# Table of Fermi velocity, degree of spin polarisation near the Fermi level, mean nearest-neighbour distance and density for crystals that contain palladium

The table lists the Fermi velocity, degree of spin polarisation near the Fermi level, mean nearest-neighbour distance and density of 9 crystals that contain palladium, calculated with PBEsol in GPAW.

```
crystal          mean Fermi velocity (×10⁵ m/s)  degree of spin polarisation (%)  mean nearest-neighbour distance (Å)  density (g/cm³)
Co3Pd (Pmmm)                               2.96                             72.1                                2.429           10.056
NiPd (P-3m1)                               2.07                             74.3                                2.502           10.727
MnCoNiPd (P4mm)                            2.52                             61.0                                2.508            9.401
CoNi2Pd (I-4m2)                            2.70                             74.2                                2.532           10.133
Fe3Pd (Cmmm)                               2.46                             66.6                                2.598            9.113
CoPd (R-3m)                                3.56                             73.4                                2.611           10.712
NiAuPd2 (P3m1)                             2.37                             63.3                                2.628           13.458
MnCoPdPt (P4mm)                            3.09                             57.8                                2.637           12.690
FePd3 (Pmmm)                               3.72                             42.5                                2.671           11.103
```

With some exceptions, the crystals with larger mean nearest-neighbour distances are those with lower degrees of spin polarisation near the Fermi level. CoPd and MnCoNiPd run against this tendency. Although the mean nearest-neighbour distance of CoPd is larger, 2.611 Å as against 2.508 Å, its degree of spin polarisation near the Fermi level (73.4 %) is higher than that of MnCoNiPd (61.0 %). In the same way, the degree of spin polarisation near the Fermi level of CoNi2Pd (74.2 %) is higher than that of Co3Pd (72.1 %), even though CoNi2Pd has the larger mean nearest-neighbour distance of the two (2.532 Å and 2.429 Å respectively). NiPd has the highest degree of spin polarisation near the Fermi level in the table (74.3 %). The lowest degree of spin polarisation near the Fermi level is found for FePd3 (42.5 %).